### Crystals that contain nitrogen: mean nearest-neighbour distance, formation energy and effective electron mass

For 11 crystals that contain nitrogen, this entry gives mean nearest-neighbour distance, formation energy and effective electron mass as obtained from rev-vdW-DF2 calculations in VASP. Unlike the other columns, the mean atomic mass requires no calculation beyond the formula.

```
crystal  structure  mean nearest-neighbour distance (Å)  formation energy (eV/atom)  electron mass (mₑ)  mean atomic mass (u)
ScB7N8        Amm2                                1.482                       −1.04               1.334                    15
ScB7N8        Cmm2                                1.487                       −1.02               0.798                    15
B6PN5          R32                                1.500                       −0.89               0.743                    14
B2AsN         Pmm2                                1.589                        0.06               0.475                    28
GaBN2         Pmm2                                1.562                       −0.50               0.471                    27
YAlBN3        Cmcm                                1.716                       −0.97               0.470                    28
AlAsPN        P3m1                                2.103                       −0.42               0.466                    37
B4PN3         Imm2                                1.508                       −0.74               0.456                    15
Sc2B3N5       Fmm2                                1.557                       −1.13               0.426                    19
SnPbNF        Amm2                                2.311                       −0.58               0.252                    90
Ga2InN3   P6_3/mcm                                1.887                        0.04               0.132                    49
```

The mean nearest-neighbour distance and the effective electron mass mostly move in opposite directions in this table. B2AsN runs against this tendency: its mean nearest-neighbour distance of 1.589 Å is larger than that of B4PN3 (1.508 Å), yet its effective electron mass, 0.475 mₑ, is larger than the 0.456 mₑ of B4PN3.

A further exception is YAlBN3: its mean nearest-neighbour distance of 1.716 Å is larger than the 1.557 Å of Sc2B3N5, yet its effective electron mass of 0.470 mₑ is larger than that of Sc2B3N5 (0.426 mₑ). ScB7N8 (Amm2) and B6PN5 have nearly the same mean nearest-neighbour distance, 1.482 Å and 1.500 Å, but clearly different effective electron masses, 1.334 mₑ and 0.743 mₑ. Between Ga2InN3, at 0.132 mₑ, and ScB7N8 (Amm2), at 1.334 mₑ, lie all other effective electron masses of the table. Averaged over the 3 crystals that contain scandium, the effective electron mass is 0.853 mₑ, against 0.433 mₑ for the rest.